**Calculated change in volume per atom and distance to the site's neighbours of point defects in crystals that contain zinc**

The table collects the calculated change in volume per atom and distance to the site's neighbours of 10 point defects in crystals that contain zinc, obtained with SevenNet-0+D3(BJ) as implemented in SevenNet 0.13.0.

| crystal | crystal structure | defect | change in volume (%) | mean distance to neighbours (Å) |
|---|---|---|---|---|
| Zn4Hg2TeSe5 | P3m1 | 16.7% Tl | 0.88 | 2.75 |
| LiZnSb | half-Heusler | Sn-doped, cell of 24 atoms | 0.19 | 2.71 |
| ZnGa2Se4 | I-4 | 10% Ge, +3% biaxial strain in the (001) plane | 0.08 | 2.46 |
| Mg2Zn4Te3S3 | P3m1 | P-doped, cell of 36 atoms | 0.17 | 2.42 |
| MgZn3O4 | P3m1 | F-doped, cell of 32 atoms | 1.84 | 2.17 |
| MgZn2O3 | I-4m2 | Y-doped, cell of 30 atoms | 4.36 | 2.16 |
| MgZn2Cd2O5 | R3m | Sn-doped, cell of 30 atoms | 0.36 | 2.15 |
| ZnGeSeC | I2_12_12_1 | 12.5% Li | 0.28 | 2.14 |
| MgZn5O6 | P3m1 | Ga-doped, cell of 36 atoms | 0.63 | 1.90 |
| ZnSiN2 | R3m | 7.14% C, −1.2% biaxial strain in the (0001) plane | 0.23 | 1.74 |

The distance to the site's neighbours is largest for Zn4Hg2TeSe5 with 16.7% Tl (2.75 Å) and smallest for ZnSiN2 with 7.14% C (1.74 Å). A clear correlation between change in volume per atom and distance to the site's neighbours is not found in the present data.